Below are PW91 values of ionisation energy and electron affinity for 10 sheets that contain germanium, all calculated with GPAW. Crystal structures were taken from earlier PBE relaxations.

| crystal | ionisation energy (eV) | electron affinity (eV) |
|---|---|---|
| Ge4Te3Se | 4.3 | 3.430 |
| GeBiSbSe4 | 5.6 | 4.830 |
| Ge2NCl | 4.8 | 4.079 |
| Ge2IN | 5.2 | 4.305 |
| GeBiSbTe4 | 5.1 | 4.238 |
| GeSnSe4 | 5.9 | 5.623 |
| Ge2SnSb6Te12 | 5.0 | 4.286 |
| Ge2TeSe | 4.4 | 3.394 |
| GeSe | 4.7 | 3.477 |
| Ge4TeSe3 | 4.5 | 3.438 |

Of all entries, GeSnSe4 has the largest electron affinity, at 5.623 eV, and Ge2TeSe the smallest electron affinity, at 3.394 eV. A larger electron affinity mostly goes with a higher ionisation energy, though not in every case. Exceptions exist. One is Ge4Te3Se, whose electron affinity of 3.430 eV is larger than the 3.394 eV of Ge2TeSe, while its ionisation energy of 4.3 eV is lower than the 4.4 eV of Ge2TeSe. The mean electron affinity is 3.757 eV among the 5 crystals that contain tellurium and 4.463 eV among the rest.